Poisson's ratio and elastic constant C13 of crystals that contain phosphorus

This table gives calculated Poisson's ratio and elastic constant C13 for 9 crystals that contain phosphorus. All values come from GFN1-xTB calculations that we run in tblite 0.8.0.

| crystal | structure | Poisson's ratio | C13 (GPa) |
|---|---|---|---|
| Al5GaP6 | P31m | 0.27 | 31 |
| Al4Ga2As5P | P3m1 | 0.29 | 33 |
| Al6As3P2N | P31m | 0.31 | 37 |
| AlIn5As2P4 | P3m1 | 0.35 | 41 |
| Ga2InP3 | P3m1 | 0.29 | 42 |
| In2AsP | R3m | 0.35 | 42 |
| In2AsP | I-42d | 0.35 | 51 |
| In2AsP | P-4m2 | 0.36 | 51 |
| B4P3N | P6_3mc | 0.18 | 53 |

For this set of crystals, knowing the elastic constant C13 tells us little about the Poisson's ratio. The 4 crystals that contain aluminium have a mean elastic constant C13 of 36 GPa, while the others average 48 GPa. B4P3N has the highest elastic constant C13 in the table (53 GPa), and Al5GaP6 has the lowest elastic constant C13 (31 GPa).